### Change in volume per atom and distance to the site's neighbours of point defects in crystals that contain silver

Here are change in volume per atom and distance to the site's neighbours for 13 point defects in crystals that contain silver. Every value was calculated with EAM, using LAMMPS 22 Jul 2025.

```
crystal      crystal structure                                                               defect  change in volume (%)  mean distance to neighbours (Å)
Al6Ag                     C2/m                                                             16.7% Pb                 18.68                            3.247
MgAg                    P4/mmm  Au-doped, +1.5% biaxial strain in the (001) plane, cell of 32 atoms                 -0.21                            3.129
Mg2AgPd                   Cmmm  Au-doped, +1.2% biaxial strain in the (110) plane, cell of 32 atoms                 -0.09                            3.078
Ag                         fcc                                                              3.7% Pd                 -0.61                            2.867
AgAu7                    Fm-3m                                           Cu-doped, cell of 32 atoms                 -0.87                            2.843
Al6CuAg                 P4/mmm                                           Pt-doped, cell of 32 atoms                 -0.07                            2.824
Ta2Cu3Ag                  P3m1                                                                25% W                  0.44                            2.822
AgPt                   WC type                                                             8.33% Ni                 -0.78                            2.770
Al3Cu3AgPt5               P2/m                                                               20% Au                  1.95                            2.757
CuAgPt                    P3m1                                                             11.1% Au                  0.91                            2.750
Al3Cu4Ag3                 P3m1                                                             6.25% Pt                 -0.05                            2.724
AgPt3               Cu3Au type                                           Fe-doped, cell of 32 atoms                 -0.94                            2.714
CoCuAg                    P3m1                                           Fe-doped, cell of 27 atoms                  0.20                            2.669
```

Of all entries, Al6Ag with 16.7% Pb shows the largest change in volume per atom, 18.68 %, and Fe-doped AgPt3 the smallest, -0.94 %. No clear trend links change in volume per atom to distance to the site's neighbours in this set. Mean change in volume per atom: 5.13 % for the 4 crystals that contain aluminium, -0.22 % for all the others.